Computed volume per atom, formation energy and density of crystals that contain niobium

We calculated volume per atom, formation energy and density for 20 crystals that contain niobium with r2SCAN in VASP, and the results are collected in the table below. Unlike the other columns, mean atomic mass follows from the chemical formula alone.

```
crystal	structure	volume per atom (Å³)	formation energy (eV/atom)	mean atomic mass (u)	density (g/cm³)
Ca2TiNbO6	P4/mmm	12.18	-3.24	32	4.32
Ti3NbSi8	Amm2	14.36	-0.51	38	4.44
Ti2NbVSi8	C222	13.75	-0.50	39	4.67
ZrTiNb2Si8	C222	14.89	-0.52	46	5.11
K3TaNb2O9	Cm	13.10	-2.78	42	5.31
SrNbAl2O6	I-42m	9.99	-2.96	33	5.49
KNaNbBiO6	F-43m	13.33	-2.00	46	5.73
TiNb2N3	I4/mmm	10.36	-1.43	46	7.36
Nb3V2N5	Cm	10.00	-1.34	45	7.48
Cs2TaNbO6	Fm-3m	13.98	-2.58	64	7.55
TaNb5N6	P3m1	13.10	-0.95	61	7.71
NbMo3C2N2	Pm	10.47	-0.43	54	8.58
HfNb5N6	P-6m2	11.00	-1.33	61	9.15
TaNb5C2N4	C2/m	10.93	-1.05	60	9.18
TaNb5C3N3	P31m	10.90	-1.00	60	9.19
Hf3NbO8	Pm-3m	10.55	-3.51	63	9.92
Ta4Nb2AsPC4	Cm	14.19	-0.26	89	10.37
NbRh6Mo	P-6m2	14.26	-0.42	101	11.74
Ta4Nb2CN2	C2	13.54	-0.93	106	12.94
TaNb2AlW4	P4/mmm	16.60	0.05	141	14.12
```

In most cases a higher density goes along with a higher mean atomic mass. The trend breaks for TaNb5C3N3 and Cs2TaNbO6. With 9.19 g/cm³ against 7.55 g/cm³, the density of TaNb5C3N3 is higher, while its mean atomic mass of 60 u is lower than the 64 u of Cs2TaNbO6. The lower density of Cs2TaNbO6 comes entirely from the space its atoms take up. Its volume per atom is 13.98 Å³, against 10.90 Å³ for TaNb5C3N3, which more than cancels the heavier atoms.